For this report, 7 point defects in crystals that contain oxygen were studied. Their change in volume per atom and distance to the site's neighbours, as calculated with LDA in CP2K, are shown in the table.

\begin{tabular}{lrrrr}
\hline
crystal & crystal structure & defect & change in volume (\%) & mean distance to neighbours (Å) \\
\hline
ZnAl2O4 & spinel & 25\% Si & 2.03 & 1.7938 \\
CdH2O2 & P-3m1 & In-doped, +1\% biaxial strain in the (0001) plane, cell of 30 atoms & 1.29 & 2.2172 \\
CdO & zinc blende & 12.5\% Y & 1.50 & 2.1289 \\
MgZn3Cd4O8 & Pm & 25\% Ga & -2.95 & 1.9034 \\
Si3GeO8 & Cmmm & 16.7\% Sb & 9.23 & 2.0351 \\
SnO2 & I4\_1/amd & Bi-doped, cell of 30 atoms & 3.12 & 2.1759 \\
PbO2 & rutile & 12.5\% C & 4.14 & 2.2113 \\
\hline
\end{tabular}

Looking at the distance to the site's neighbours, the two ends of the range are In-doped CdH2O2 with 2.2172 Å and ZnAl2O4 with 25% Si with 1.7938 Å. Knowing the distance to the site's neighbours of a crystal here does not say much about its change in volume per atom.